Maximum atomic spin moment and maximum gap near the Fermi level of magnesium vacancies

The maximum atomic spin moment and maximum gap near the Fermi level shown here for 8 magnesium vacancies were obtained by calculation, with LDA as the method and SIESTA as the program. The structures used here were not relaxed with the same method. They had been relaxed earlier with r2SCAN.

| crystal | crystal structure | defect | max. spin moment of an atom (μB) | max. gap near the Fermi level (eV) |
|---|---|---|---|---|
| Mg2CdHgTe4 | Pm | Mg vacancy (site 1 of 2), cell of 31 atoms | 0.0 | 0.84 |
| Mg4ZnO5 | R-3m | Mg vacancy (site 1 of 2), cell of 39 atoms | 0.3 | 3.41 |
| Mg2FeH6 | Fm-3m | Mg vacancy, cell of 35 atoms | 0.5 | 1.45 |
| MgSiO3 | R3c | Mg vacancy, cell of 39 atoms | 0.3 | 5.21 |
| MgH2 | rutile | Mg vacancy, cell of 47 atoms | 0.2 | 2.93 |
| MgZnO2 | Pmc2_1 | Mg vacancy, cell of 31 atoms | 0.4 | 2.17 |
| Mg4ZnCdO6 | Cm | Mg vacancy (site 1 of 4), cell of 35 atoms | 0.4 | 1.86 |
| MgSe | rock salt | Mg vacancy, cell of 53 atoms | 0.0 | 1.86 |

Between the maximum gap near the Fermi level and the maximum atomic spin moment there is no clear relation in this table. Averaged over the 4 crystals that contain oxygen, the maximum atomic spin moment comes to 0.3 μB. For the remaining crystals the mean is 0.2 μB.